**Point defects in crystals that contain mercury: density of states near the Fermi level, substitution energy and change in volume per atom**

For 8 point defects in crystals that contain mercury, the table gives the density of states near the Fermi level, substitution energy and change in volume per atom as calculated with PBEsol in VASP 6.6.1.

| crystal | crystal structure | defect | DOS within 0.4 eV of the Fermi level (states/eV per atom) | substitution energy (eV) | change in volume (%) |
|---|---|---|---|---|---|
| CaHgBi | half-Heusler | Cd-doped, cell of 24 atoms | 0.55 | 0.27 | 0.143 |
| CaHgGeSb2 | P-6m2 | Na-doped, cell of 30 atoms | 0.49 | 1.18 | 0.517 |
| HgPtSn | half-Heusler | Ni-doped, cell of 24 atoms | 0.44 | 0.55 | -1.757 |
| Mg2Hg | Pnma | Pb-doped, cell of 24 atoms | 0.35 | 0.70 | 2.423 |
| HgPd | P4/mmm | Cd-doped, cell of 32 atoms | 0.30 | -0.41 | -0.198 |
| Hg2TeS | R3m | Cu-doped, cell of 28 atoms | 0.16 | -0.07 | -2.979 |
| Hg2AsI | R3m | Ge-doped, cell of 28 atoms | 0.12 | 0.26 | -0.036 |
| Ba2CuHgO4 | P4/mmm | Li-doped, cell of 32 atoms | 0.09 | -2.02 | -0.334 |

Density of states near the Fermi level and substitution energy mostly rise together: a higher density of states near the Fermi level usually means a higher substitution energy. Cd-doped CaHgBi goes against this: its density of states near the Fermi level is higher than that of Pb-doped Mg2Hg (0.55 states/eV per atom against 0.35 states/eV per atom), yet its substitution energy is lower (0.27 eV against 0.70 eV). The substitution energy ranges from -2.02 eV for Li-doped Ba2CuHgO4 to 1.18 eV for Na-doped CaHgGeSb2.

The defects are neutral, and their energies are for atoms exchanged with the pure elements.